Bulk modulus and shear modulus for crystals that contain gallium: calculated values

The table below lists bulk modulus and shear modulus for 14 crystals that contain gallium, all calculated with SevenNet-l3i5 in SevenNet 0.13.0.

```
crystal,structure,bulk modulus (GPa),shear modulus (GPa)
AlGaAu,half-Heusler,83.6,10
Ga5Sb2PN2,Cm,56.4,12
Ga4Bi3As,Amm2,33.8,13
Ga4InSb5,Cm,26.8,16
Ga2CdO4,Cc,64.6,21
GaCu6Ge,Pmm2,129.8,25
Li2GaInO4,C222_1,71.0,29
GaInAg2O4,P2/m,117.9,33
Al2GaInP4,P3m1,69.8,37
AlGa2InO6,Pm,142.2,52
ScGaO3,C2/m,144.3,63
Nb3Ga2W3,R32,199.7,66
Mg4GaCuO6,P2/m,136.5,73
VGaO4,Cmmm,174.7,76
```

The shear modulus and the bulk modulus move in the same direction for most of these crystals, with a higher shear modulus generally meaning a higher bulk modulus. Look at Ga4InSb5 and AlGaAu to see that the rule is not strict: Ga4InSb5 has a higher shear modulus (16 GPa against 10 GPa), but a lower bulk modulus (26.8 GPa against 83.6 GPa). A further counterexample: Al2GaInP4 has a higher shear modulus than GaCu6Ge, 37 GPa compared with 25 GPa, and still its bulk modulus (69.8 GPa) is lower than that of GaCu6Ge (129.8 GPa). For the bulk modulus, the extremes are Nb3Ga2W3 (199.7 GPa) and Ga4InSb5 (26.8 GPa).